### Table of net spin moments per atom for crystals that contain vanadium

We calculated the net spin moments per atom of 10 crystals that contain vanadium with PBE in CP2K 2026.2. The table reports the results. A separate relaxation with PBEsol supplied the crystal structures. The mean atomic mass is not a result of the calculations. It follows directly from the formula.

| crystal | structure | net moment per atom (μB) | mean atomic mass (u) |
|---|---|---|---|
| TiVO4 | Pnc2 | 0.17 | 27.1 |
| VO2 | rutile | 0.33 | 27.6 |
| Ti2TaVO8 | Pmm2 | 0.13 | 38.0 |
| V2CoNiSi2 | R3m | 0.15 | 45.9 |
| Hf2TiVO8 | Pmm2 | 0.08 | 48.6 |
| Ti2TaVS8 | Cmm2 | 0.12 | 48.7 |
| HfVO4 | Pc | 0.17 | 48.9 |
| TaVO4 | I4_1md | 0.33 | 49.3 |
| V2Ni6Si3Ge | P3m1 | 0.00 | 50.9 |
| VPbO3 | P4mm | 0.20 | 61.2 |

The 7 crystals that contain oxygen have a mean net spin moment per atom of 0.20 μB. The others average 0.09 μB. No clear trend links the mean atomic mass to the net spin moment per atom here.

The calculations leave open whether each of these crystals can be made. Some exist only as proposals on paper.